# Computed work function, surface energy and band gap: films with (11-20) faces

Each row of the table below is one of 16 films with (11-20) faces. The columns give the work function, surface energy and band gap, which we calculated with LDA in Quantum ESPRESSO.

| crystal | crystal structure | film | work function (eV) | surface energy (J/m²) | band gap (eV) |
|---|---|---|---|---|---|
| WMoN2(11-20) | P6_3/mmc | 4.2 Å | 4.40 | 2.866 | 0.00 |
| CoIrRu(11-20) | P3m1 | 3.9 Å | 4.88 | 3.313 | 0.00 |
| WMo2C3(11-20) | P-6m2 | 7.2 Å | 4.71 | 4.072 | 0.00 |
| HfNbCN(11-20) | R3m | 4.7 Å | 4.02 | 3.476 | 0.00 |
| AgAuSeS(11-20) | R3m | 8.0 Å | 5.97 | 0.296 | 0.00 |
| Ge3C(11-20) | P3m1 | 5.4 Å | 4.56 | 0.618 | 0.00 |
| SiC(11-20) | R-3m | 9.2 Å | 5.08 | 2.759 | 0.00 |
| Y3C2Br(11-20) | P-3m1 | 3.6 Å | 2.47 | 1.326 | 0.00 |
| SiGe2C(11-20) | R3m | 5.3 Å | 4.69 | 0.909 | 0.00 |
| RuWN2(11-20) | P3m1 | 4.2 Å | 4.31 | 1.914 | 0.00 |
| MnBi(11-20) | NiAs type | 6.2 Å | 4.39 | 1.090 | 0.00 |
| TaWN2(11-20) | P3m1 | 7.5 Å | 4.18 | 1.709 | 0.00 |
| TiMoN2(11-20) | P-6m2 | 8.6 Å | 4.32 | 2.624 | 0.00 |
| BaSi2(11-20) | P6/mmm | 4.1 Å | 3.53 | 0.746 | 0.00 |
| CoIr(11-20) | R-3m | 7.8 Å | 4.94 | 3.285 | 0.00 |
| IrMo(11-20) | WC type | 8.2 Å | 4.83 | 3.541 | 0.00 |

The surface energy was highest for WMo2C3(11-20) at 4.072 J/m² and lowest for AgAuSeS(11-20) at 0.296 J/m². We also compared the work function with the surface energy, but in this table the two showed no clear relation. Averaged over the 3 crystals that contain iridium, the surface energy was 3.380 J/m². Averaged over the others, it was 1.877 J/m².